Computed gap between filled and empty levels and maximum atomic spin moment in vanadium-doped crystals

We calculated the gap between filled and empty levels and maximum atomic spin moment of 10 vanadium-doped crystals with r2SCAN in VASP and give the results in the table. Before these calculations, the structures had been relaxed with PBEsol.

```
crystal    crystal structure                     defect  gap between filled and empty levels (eV)  max. spin moment of an atom (μB)
Mg2SnO4               spinel  V-doped, cell of 28 atoms                                      0.00                             0.860
TiPtSn          half-Heusler  V-doped, cell of 24 atoms                                      0.00                             1.721
WMoO6                   P4cc  V-doped, cell of 32 atoms                                      0.00                             0.169
TiMnO3                   R3c  V-doped, cell of 40 atoms                                      0.00                             4.357
TiSnO4                  Cmmm  V-doped, cell of 24 atoms                                      0.86                             0.982
Ti4Bi2O11               C2/m  V-doped, cell of 34 atoms                                      0.94                             0.896
ZrTiPb2O6               I4mm  V-doped, cell of 40 atoms                                      1.24                             0.957
Hf2SiGeO8                I-4  V-doped, cell of 24 atoms                                      1.24                             1.059
SiGeO4                  Cmmm  V-doped, cell of 24 atoms                                      1.25                             1.009
LaAlO3                  R-3c  V-doped, cell of 40 atoms                                      2.07                             1.867
```

The mean gap between filled and empty levels is 0.29 eV for the 3 crystals that contain tin and 0.96 eV for those that do not. There is no clear connection here between the gap between filled and empty levels and the maximum atomic spin moment.